Films with (100) faces: electron affinity, minimum direct gap and ionisation energy

Below are the electron affinity, minimum direct gap and ionisation energy of 6 films with (100) faces. Each value was computed with PBE+D4 in CP2K 2026.2. Before these calculations, the structures had been relaxed with a different method, r2SCAN.

```
crystal        crystal structure    film  electron affinity (eV)  minimum direct gap (eV)  ionisation energy (eV)
NaCuSe(100)               P4/nmm   8.1 Å                    3.20                      0.2                   3.432
Na2TeO3(100)                Pma2  21.2 Å                    1.49                      3.2                   4.054
AlGa2Sb3(100)              I-4m2   8.8 Å                    3.99                      0.7                   4.681
KAgSb2S4(100)                 C2   6.8 Å                    3.17                      1.7                   4.854
LaLuO3(100)               P2_1/m  11.9 Å                    1.86                      3.4                   5.193
AlGa4P5(100)                Imm2   7.8 Å                    4.10                      1.3                   5.444
```

No crystal in the table exceeds the electron affinity of AlGa4P5(100), which is 4.10 eV, and none falls below that of Na2TeO3(100), which is 1.49 eV. As a rule, a larger electron affinity goes with a smaller minimum direct gap, though not in every case. AlGa4P5(100) and NaCuSe(100) run against this tendency. Although the electron affinity of AlGa4P5(100) is larger, 4.10 eV as against 3.20 eV, its minimum direct gap (1.3 eV) is larger than that of NaCuSe(100) (0.2 eV). Although the electron affinity of NaCuSe(100) (3.20 eV) is close to that of KAgSb2S4(100) (3.17 eV), the minimum direct gap of NaCuSe(100) is 0.2 eV, clearly different from the 1.7 eV of KAgSb2S4(100).